**Crystals of space group F-43m: band gaps**

Calculations with MS2 in GPAW 26.7.0 gave the band gaps listed here. The table holds 10 crystals of space group F-43m. Geometry: relaxed with PBEsol before the calculations shown here. Mean atomic mass comes from the formula alone. No calculation is needed.

```json
[
  {"crystal": "TiSiO4", "mean atomic mass (u)": 23, "band gap (eV)": 4.558},
  {"crystal": "ZnSO4", "mean atomic mass (u)": 27, "band gap (eV)": 4.943},
  {"crystal": "ZrSiO4", "mean atomic mass (u)": 31, "band gap (eV)": 5.224},
  {"crystal": "SnSiO4", "mean atomic mass (u)": 35, "band gap (eV)": 3.381},
  {"crystal": "Li2CuGe", "mean atomic mass (u)": 38, "band gap (eV)": 0.000},
  {"crystal": "Li2ZnGe", "mean atomic mass (u)": 38, "band gap (eV)": 0.000},
  {"crystal": "HfSiO4", "mean atomic mass (u)": 45, "band gap (eV)": 5.154},
  {"crystal": "ZnWO4", "mean atomic mass (u)": 52, "band gap (eV)": 5.289},
  {"crystal": "ZnIn4CdO8", "mean atomic mass (u)": 55, "band gap (eV)": 1.280},
  {"crystal": "CsRbSnCl6", "mean atomic mass (u)": 61, "band gap (eV)": 3.111}
]
```

Consider TiSiO4 4.558 eV, ZrSiO4 5.224 eV, HfSiO4 5.154 eV. Here the band gap changes direction along the group. There is no clear link between mean atomic mass and band gap in these data. For the 7 crystals that contain oxygen, the mean band gap comes to 4.261 eV. For all other crystals, it comes to 1.037 eV.